Calculations with PBE+D3(BJ) in VASP were carried out for 10 crystals that contain antimony. The table gives the resulting density and volume per atom. The mean atomic mass requires no calculation of the crystal, as it is fixed by the chemical formula. These results do not demonstrate that all of the crystals can be made, and some exist only as hypothetical structures.

| crystal | structure | mean atomic mass (u) | density (g/cm³) | volume per atom (Å³) |
|---|---|---|---|---|
| Na2La2SbCl5 | I4/mmm | 62.28 | 3.1 | 33.2 |
| Al2SbAsO8 | P222 | 31.55 | 3.4 | 15.2 |
| Al2B2SbAsN2 | Pmm2 | 37.53 | 3.8 | 16.4 |
| CdSnSb2 | I-42d | 118.66 | 5.7 | 34.6 |
| SbBrO | Pnma | 72.55 | 5.7 | 21.0 |
| Ga3Sb3Te5Se4 | Cm | 101.89 | 6.4 | 26.6 |
| GaAgSb2Se5 | P3m1 | 90.66 | 6.5 | 23.3 |
| BiSb3Se6 | Cm | 104.81 | 6.5 | 26.8 |
| BiSb3Te6 | C2/m | 133.99 | 7.0 | 32.0 |
| Bi2SbAsTe3Se3 | Pm | 123.44 | 7.1 | 28.7 |

The largest volume per atom in the table belongs to CdSnSb2 (34.6 Å³), the smallest to Al2SbAsO8 (15.2 Å³). In general, the volume per atom is larger where the mean atomic mass is higher, with some exceptions.

One departure from the trend concerns Ga3Sb3Te5Se4 and Na2La2SbCl5. With a mean atomic mass of 101.89 u, Ga3Sb3Te5Se4 lies above Na2La2SbCl5 at 62.28 u, but its volume per atom, 26.6 Å³, is smaller than that of Na2La2SbCl5, 33.2 Å³. The mean volume per atom is 20.1 Å³ for the 3 crystals that contain arsenic and 28.2 Å³ for all other crystals in the table.